### Calculated band gaps of crystals that contain germanium

For 6 crystals that contain germanium, the band gaps were computed with WC using GPAW 26.7.0, and the results are given in the table. The crystal structures were relaxed beforehand with r2SCAN. Values of the mean atomic mass come from the chemical formula alone and are not outputs of the calculations.

| crystal | structure | mean atomic mass (u) | band gap (eV) |
|---|---|---|---|
| Cu2HgGeS4 | Ama2 | 66.1 | 0.00 |
| GeSnO4 | P-42_1m | 42.6 | 1.01 |
| Cu2Ge | Pnma | 66.6 | 0.00 |
| IrRuSiGe | P2_1 | 98.5 | 0.00 |
| Si4GeC5 | Cm | 24.5 | 1.32 |
| MgGeO3 | Pnma | 29.0 | 3.18 |

Across the table, the band gap is usually smaller where the mean atomic mass is higher. Against this tendency, the band gap of MgGeO3 is larger than that of Si4GeC5, 3.18 eV as opposed to 1.32 eV, even though MgGeO3 has the higher mean atomic mass of the two (29.0 u as opposed to 24.5 u).